Density of states near the Fermi level and work function of films that contain silicon

18 films that contain silicon. Columns: density of states near the Fermi level and work function. Values calculated with PBE, run in GPAW 26.7.0.

```
crystal               crystal structure                     film  DOS within 0.2 eV of the Fermi level (states/eV per atom)  work function (eV)
TiNbSi2(100)                       Immm                    3.6 Å                                                      1.151                 3.6
Ni3Si(111)                   Cu3Au type                   10.1 Å                                                      0.968                 5.0
HfTaSi(010)                        Amm2                    7.1 Å                                                      0.859                 4.5
TaNbSi2(010)                       Amm2                    4.9 Å                                                      0.735                 4.0
YPt2Si2(100)                     P4/nmm                    6.3 Å                                                      0.707                 4.4
WMoSi2Ge2(110)                     C2/m                    6.1 Å                                                      0.676                 4.9
NbMoSi4(100)                       Cmmm                    9.2 Å                                                      0.626                 4.1
CoAuSi2(100)                     Pmn2_1                    7.0 Å                                                      0.576                 4.8
PdPtSi4(11-20)                     R-3m                    6.5 Å                                                      0.548                 4.7
TiNiSi4(11-20)                     R-3m                    3.7 Å                                                      0.518                 4.3
CoSi2(111)                     fluorite                   15.5 Å                                                      0.483                 5.1
PdPtSi2(010)                     Pmc2_1                   12.1 Å                                                      0.476                 4.7
Li5Ga6Ru5Si4(110)                     –  11 Å, Si at the surface                                                      0.434                 4.1
W2MoSi4Ge2(010)                    Imm2                   19.6 Å                                                      0.403                 4.8
Ni2SiGe(100)                       P2_1                    9.3 Å                                                      0.403                 4.6
RhSi(001)                        P2_1/c                    7.7 Å                                                      0.399                 4.6
W3Si5Ge(010)                       Fmm2                   20.7 Å                                                      0.387                 4.3
CoNi2PtSi6Ge2(11-20)                  –   8 Å, Pt at the surface                                                      0.194                 4.7
```

The largest work function belongs to CoSi2(111) (5.1 eV) and the smallest to TiNbSi2(100) (3.6 eV). In this set, work function does not follow density of states near the Fermi level in any clear way. The 3 crystals that contain niobium average 3.9 eV in work function. The others average 4.6 eV.